## Results for films that contain oxygen: ionisation energy, electron affinity and band gap

Below are 10 films that contain oxygen with their ionisation energy, electron affinity and band gap, each calculated in SIESTA using PBEsol+D3(BJ).

```
crystal	crystal structure	film	ionisation energy (eV)	electron affinity (eV)	band gap (eV)
Si3GeO8(010)	Cmmm	9.1 Å	7.54	5.64	1.90
In2O3(0001)	R-3c	7.2 Å	7.26	5.52	1.73
ZnCdO2(100)	Pmn2_1	8.5 Å	5.62	4.78	0.84
ZnO(10-10)	wurtzite	8.4 Å	5.80	4.55	1.25
LaGaO3(100)	–	8 Å, O at the surface	6.14	3.61	2.54
MgZnO2(110)	P4/mmm	17.0 Å	4.39	2.81	1.58
Mg4ZnO5(001)	Immm	22.1 Å	4.29	2.39	1.90
MgO(110)	rock salt	10.5 Å	4.36	2.28	2.09
KClO3(010)	P2_1/m	11.2 Å	6.75	2.13	4.63
LaOF(0001)	R-3m	13.4 Å	5.62	1.54	4.09
```

Of all entries, Si3GeO8(010) has the largest electron affinity, 5.64 eV, and LaOF(0001) the smallest, 1.54 eV. Crystals with a larger band gap tend to have a smaller electron affinity.

Not every pair follows the rule. The band gap of Si3GeO8(010) is larger than that of ZnO(10-10), 1.90 eV against 1.25 eV, yet its electron affinity, 5.64 eV, is larger than that of ZnO(10-10), 4.55 eV. Splitting the table gives a mean electron affinity of 2.49 eV for the 3 crystals that contain magnesium and 3.97 eV for the rest.